I ran r2SCAN calculations in GPAW for 14 crystals that contain zirconium, and the table below gives the density and volume per atom that came out of them. Unlike the other columns, the mean atomic mass was not calculated but simply taken from the formula.

| crystal | structure | density (g/cm³) | volume per atom (Å³) | mean atomic mass (u) |
|---|---|---|---|---|
| ZrHfSe4 | P-4m2 | 6.778 | 23.912 | 97.60 |
| Li2ZrTi | Imma | 3.131 | 20.280 | 38.24 |
| ZrTi2MoSi4 | Pmm2 | 5.220 | 15.718 | 49.41 |
| ZrTi3Si4 | Cc | 4.633 | 15.552 | 43.40 |
| ZrTiSi4 | F222 | 4.525 | 15.378 | 41.91 |
| KLaZr2O6 | I-42m | 5.482 | 13.825 | 45.64 |
| ZrCdO3 | cubic perovskite | 6.104 | 13.691 | 50.33 |
| ZrTiGe2O6 | I4mm | 4.725 | 13.366 | 38.03 |
| ZrHfCo4 | F-43m | 10.537 | 13.276 | 84.24 |
| ZrC | rock salt | 6.574 | 13.038 | 51.62 |
| Zr2BC2 | I4/mmm | 6.010 | 12.007 | 43.46 |
| ZrTa2NbN4 | Cmmm | 11.407 | 10.955 | 75.26 |
| ZrTi5N6 | C2/m | 5.748 | 9.981 | 34.55 |
| ZrSi3O8 | C2/m | 4.679 | 8.975 | 25.29 |

- ZrTa2NbN4 comes out with the highest density in the table (11.407 g/cm³), and Li2ZrTi with the lowest density (3.131 g/cm³).
- The mean atomic mass follows the density fairly well, in the sense that crystals whose density is higher mostly have a higher mean atomic mass too.
- Not every pair fits, though. ZrTi5N6 has a density of 5.748 g/cm³ and ZrTi3Si4 one of 4.633 g/cm³, so ZrTi5N6 is the one with the higher density, and still its mean atomic mass of 34.55 u is lower than the 43.40 u of ZrTi3Si4.
- Density is the mean atomic mass divided by the volume per atom, so the heavier atoms of ZrTi3Si4 are outweighed by the room they take up, 15.552 Å³ per atom against 9.981 Å³ for ZrTi5N6. That is why ZrTi3Si4 ends up the less dense of the two.
- If you separate out the 6 crystals that contain titanium, their mean density is 4.664 g/cm³, against 7.196 g/cm³ for the remaining ones.